Computed volume per atom and density for crystals of space group Pmm2

For 9 crystals of space group Pmm2, the volume per atom and density given here were obtained from revTPSS calculations carried out with VASP 6.6.1.

| crystal | volume per atom (Å³) | density (g/cm³) |
|---|---|---|
| VWC2 | 9.76 | 11.005 |
| NbMoN2 | 10.45 | 8.613 |
| PtIrW2 | 14.75 | 21.242 |
| TiPbSeO2 | 17.67 | 6.881 |
| GaAl3As4 | 22.93 | 4.076 |
| Al4SbAsP2 | 23.15 | 3.286 |
| GaIn3As4 | 27.09 | 5.471 |
| Na2Ca2SbAs | 28.18 | 3.171 |
| TaCd2SbAs4 | 28.18 | 6.092 |

The volume per atom and the density tend to move in opposite directions: where the volume per atom is larger, the density is mostly lower. The tendency does not hold for every pair. TaCd2SbAs4 has the larger volume per atom (28.18 Å³ against 23.15 Å³ for Al4SbAsP2), yet its density of 6.092 g/cm³ is higher than that of Al4SbAsP2, at 3.286 g/cm³. Because density is mean atomic mass divided by volume per atom, the larger volume per atom of TaCd2SbAs4 is more than offset by its heavier atoms, which average 103.4 u against 45.8 u for Al4SbAsP2, making TaCd2SbAs4 the denser of the two.